**Defect formation energy, maximum shift of a host atom and maximum gap near the Fermi level in point defects in crystals that contain rubidium, calculated values**

The table lists defect formation energy, maximum shift of a host atom and maximum gap near the Fermi level for 13 point defects in crystals that contain rubidium. All values were calculated with r2SCAN in VASP.

| crystal | crystal structure | defect | defect formation energy (eV) | max. shift of a host atom (Å) | max. gap near the Fermi level (eV) |
|---|---|---|---|---|---|
| Rb4MoS4 | P-43m | F interstitial, cell of 37 atoms | -4.39 | 0.12 | 1.7 |
| RbZn4As3 | P4/mmm | F interstitial, cell of 33 atoms | -2.59 | 0.58 | 0.3 |
| CsRbICl | P4mm | Cl-on-I antisite, cell of 32 atoms | -0.81 | 0.42 | 4.6 |
| Rb3TaO8 | I-42m | O vacancy (site 1 of 2), cell of 23 atoms | -0.01 | 0.80 | 3.7 |
| CsRbH2 | P4/mmm | Rb-on-Cs antisite, cell of 32 atoms | 0.06 | 0.06 | 2.8 |
| CsRbTeSe4 | Cm | Te-on-Se antisite (site 1 of 2), cell of 28 atoms | 0.22 | 0.14 | 1.2 |
| RbLuS2 | R-3m | Rb interstitial, cell of 29 atoms | 3.31 | 0.63 | 2.7 |
| RbNiCl3 | P6_3/mmc | Ni vacancy, cell of 29 atoms | 3.85 | 0.23 | 1.4 |
| Rb4TeS | R-3m | S vacancy, cell of 23 atoms | 4.15 | 0.21 | 1.5 |
| RbNbO3 | Amm2 | Rb vacancy, cell of 29 atoms | 4.93 | 0.09 | 2.7 |
| Rb2Li2SeS | P2_1/m | S vacancy, cell of 23 atoms | 5.13 | 0.09 | 2.1 |
| RbLuO2 | R-3m | O vacancy, cell of 27 atoms | 7.11 | 0.06 | 2.7 |
| RbHf2GaO6 | P4/mmm | Ga-on-Hf antisite, cell of 30 atoms | 7.30 | 0.08 | 2.0 |

In this table, maximum gap near the Fermi level and maximum shift of a host atom show no clear relation. The largest maximum gap near the Fermi level is that of the Cl-on-I antisite in CsRbICl, at 4.6 eV. The smallest maximum gap near the Fermi level is that of the F interstitial in RbZn4As3, at 0.3 eV. The energies listed assume neutral defects and the pure elements as the source and sink of atoms.